I ran 19 crystals of three elements through VASP at the HSE06 level. The table gives their minimum direct gaps. The structures were relaxed with r2SCAN before these calculations. The mean atomic mass follows from the formula alone. The calculations don't give it.

\begin{tabular}{lrrr}
\hline
crystal & structure & mean atomic mass (u) & minimum direct gap (eV) \\
\hline
Li3PO4 & Pnma & 14.5 & 7.894 \\
LiAlC & half-Heusler & 15.3 & 4.436 \\
MgSiP2 & I-42d & 28.6 & 2.013 \\
AlGa2N3 & Imm2 & 34.7 & 3.773 \\
Al3Ga5C6 & Pm & 35.8 & 1.959 \\
ZrGeO4 & P4/nbm & 38.0 & 5.424 \\
TaVO5 & P2/m & 44.6 & 2.579 \\
Y4S3O3 & P2/m & 50.0 & 1.740 \\
B2SbAs & P-4m2 & 54.6 & 1.505 \\
Ga4SbP3 & P-43m & 61.7 & 1.103 \\
AlIn4P5 & I-4m2 & 64.1 & 1.830 \\
Si5Ge6Sn3 & R3m & 66.6 & 0.286 \\
Ca2TeSe & R-3m & 71.7 & 3.332 \\
AlAgSe2 & R-3m & 73.2 & 2.222 \\
In8AsP7 & Cm & 75.6 & 1.260 \\
InAgSe2 & I-42d & 95.2 & 0.933 \\
CaMg2Bi2 & P-3m1 & 101.3 & 1.061 \\
Cd5Te4S & R3m & 110.5 & 1.098 \\
MgHgTe2 & R3m & 120.0 & 0.939 \\
\hline
\end{tabular}

The largest minimum direct gap in the table belongs to Li3PO4 (7.894 eV). The smallest belongs to Si5Ge6Sn3 (0.286 eV). Crystals with a larger minimum direct gap mostly have a lower mean atomic mass. It's a tendency, not a rule. Compare Ca2TeSe with Y4S3O3. Ca2TeSe has a larger minimum direct gap (3.332 eV against 1.740 eV). Its mean atomic mass, though, is higher: 71.7 u against 50.0 u. Of these crystals, 4 contain oxygen. Their mean minimum direct gap is 4.409 eV, against 1.850 eV for the rest. Ga4SbP3 and Cd5Te4S are close in minimum direct gap (1.103 eV, 1.098 eV) but not in mean atomic mass (61.7 u, 110.5 u).